## Crystals that contain germanium: formation energy and Young's modulus

This table covers 10 crystals that contain germanium and gives formation energy and Young's modulus for each. The values come from PET-OMAD-S calculations run in UPET.

| crystal | formation energy (eV/atom) | Young's modulus (GPa) |
|---|---|---|
| SiGe (NiAs type) | 0.273 | 73.94 |
| SiGe4Pb3 (P-43m) | 0.245 | 44.66 |
| Si2Ge3Sn3 (P3m1) | 0.083 | 70.58 |
| Si4GeSn (C222_1) | 0.076 | 101.88 |
| Si2Ge3Sn (Cc) | 0.037 | 88.78 |
| Cd2SiGeAs3P (P1) | -0.094 | 79.68 |
| GeTe (rock salt) | -0.097 | 78.92 |
| ZrWGe (Ima2) | -0.276 | 221.58 |
| PdPtSiGe (Pmn2_1) | -0.600 | 154.34 |
| Ti2Pt2SiGe (P-4m2) | -0.941 | 170.00 |

The formation energy of SiGe is the highest here, at 0.273 eV/atom. That of Ti2Pt2SiGe is the lowest, at -0.941 eV/atom. Crystals with a higher Young's modulus tend to have a lower formation energy. Si4GeSn breaks the tendency. With 101.88 GPa, its Young's modulus is higher than the 78.92 GPa of GeTe. Its formation energy of 0.076 eV/atom is higher than the -0.097 eV/atom of GeTe.